# Mean nearest-neighbour distance and density of crystals of space group P-6m2

I calculated the mean nearest-neighbour distance and density of 12 crystals of space group P-6m2 with TPSS. The program used was VASP. The results are collected in the table. The calculations did not produce the mean atomic mass. It was worked out from the formula.

```
crystal     mean nearest-neighbour distance (Å)  density (g/cm³)  mean atomic mass (u)
BaPtSn                                   2.9822             8.45                150.37
In7Sb                                    3.3215             7.21                115.69
InAgSn2                                  2.9115             7.32                115.03
Y4AsPSe3                                 2.8234             4.67                 77.60
Sc2GaInSe6                               2.6477             4.76                 74.83
SiSn                                     2.4965             4.41                 73.40
Mg2AsBr                                  2.7209             3.21                 50.86
Sc2GaInS6                                2.5105             3.48                 46.68
TiNbAlC                                  2.3191             5.26                 44.94
AlGaIn2O6                                1.9721             6.12                 42.23
Mg2PBr                                   2.6692             2.66                 39.87
Sc2GaInO6                                2.0443             5.03                 37.04
```

The columns for mean atomic mass and mean nearest-neighbour distance show a trend. The mean nearest-neighbour distance mostly increases as the mean atomic mass increases. One exception can be seen when SiSn is compared with Mg2PBr. SiSn has the higher mean atomic mass, 73.40 u against 39.87 u. But its mean nearest-neighbour distance is smaller, 2.4965 Å against 2.6692 Å.